Mean nearest-neighbour distance, band gap and density of crystals that contain strontium: calculated values

Below are 6 crystals that contain strontium. Their mean nearest-neighbour distance, band gap and density were computed at the r2SCAN+SOC level with the unnamed plane-wave code. The mean atomic masses require no calculation. They are taken from the formulas.

```
crystal	structure	mean nearest-neighbour distance (Å)	band gap (eV)	density (g/cm³)	mean atomic mass (u)
SrHfO3	cubic perovskite	2.229	4.28	7.48	63
SrO	NiAs type	2.570	3.54	5.09	52
SrTaNO2	Pmc2_1	2.087	1.54	7.90	63
Sr3BiN	Pm-3m	2.827	0.38	5.66	97
Sr2SnSbP2	P4mm	2.659	0.00	4.59	80
SrSc2NbO6	R32	2.007	0.00	4.77	37
```

A tendency appears when we sort by the density. As the density becomes higher, the band gap mostly becomes larger. An exception to the trend: SrTaNO2 has a higher density than SrHfO3 (7.90 g/cm³ against 7.48 g/cm³), but a smaller band gap (1.54 eV against 4.28 eV).